## Calculated density, mean nearest-neighbour distance and formation energy of crystals of three elements

The table lists the density, mean nearest-neighbour distance and formation energy of 21 crystals of three elements, as calculated at the PBE level with VASP.

| crystal | structure | density (g/cm³) | mean nearest-neighbour distance (Å) | formation energy (eV/atom) |
|---|---|---|---|---|
| Y2Zr3Al3 | Amm2 | 4.902 | 2.955 | -0.1206 |
| Ni3Cu3Sn2 | Pm | 9.164 | 2.586 | -0.1015 |
| Fe2PdPt5 | Fmmm | 16.690 | 2.715 | -0.1628 |
| Ta3SnTe6 | P6_3/mcm | 7.965 | 2.842 | -0.2867 |
| GePbBi2 | P3m1 | 8.224 | 3.069 | 0.1824 |
| HfAlNi | P-62m | 9.306 | 2.570 | -0.6500 |
| ScGaO3 | R-3 | 4.902 | 1.991 | -2.6434 |
| CsClO4 | F-43m | 2.922 | 1.791 | -0.6557 |
| NbAsO5 | Cc | 4.684 | 1.806 | -1.8180 |
| Co2Cu2Ag | R3m | 9.100 | 2.559 | 0.2558 |
| GaInO2 | P3m1 | 5.086 | 1.991 | -1.3064 |
| ScSbTe3 | Immm | 5.846 | 2.961 | -0.4261 |
| Zn4Ni5Sn | P4/mmm | 8.656 | 2.543 | -0.1836 |
| Zn6SeS5 | P3m1 | 4.214 | 2.365 | -0.7803 |
| Nb2CN | Imma | 7.957 | 2.195 | -0.8269 |
| Zr2HfN2 | P2/m | 8.967 | 2.272 | -1.4588 |
| Fe3PO7 | R3m | 3.845 | 1.755 | -1.4790 |
| TiNbMo4 | P2/m | 8.998 | 2.716 | -0.1046 |
| Mn6PdIr | P-6m2 | 11.072 | 2.429 | -0.0784 |
| HfV3O8 | Cmmm | 5.971 | 1.944 | -2.6210 |
| Al2Ga3Sb5 | I-4m2 | 4.809 | 2.694 | -0.1591 |

The mean nearest-neighbour distance and the formation energy are found to rise together in most cases. Not every pair fits. For ScSbTe3 the mean nearest-neighbour distance is 2.961 Å and the formation energy is -0.4261 eV/atom. For Co2Cu2Ag they are 2.559 Å and 0.2558 eV/atom. The formation energy of ScSbTe3 is lower, although its mean nearest-neighbour distance is larger. A further exception is observed for Ta3SnTe6 and Mn6PdIr: the mean nearest-neighbour distance of Ta3SnTe6 is larger (2.842 Å against 2.429 Å), but its formation energy is lower than that of Mn6PdIr (-0.2867 eV/atom against -0.0784 eV/atom).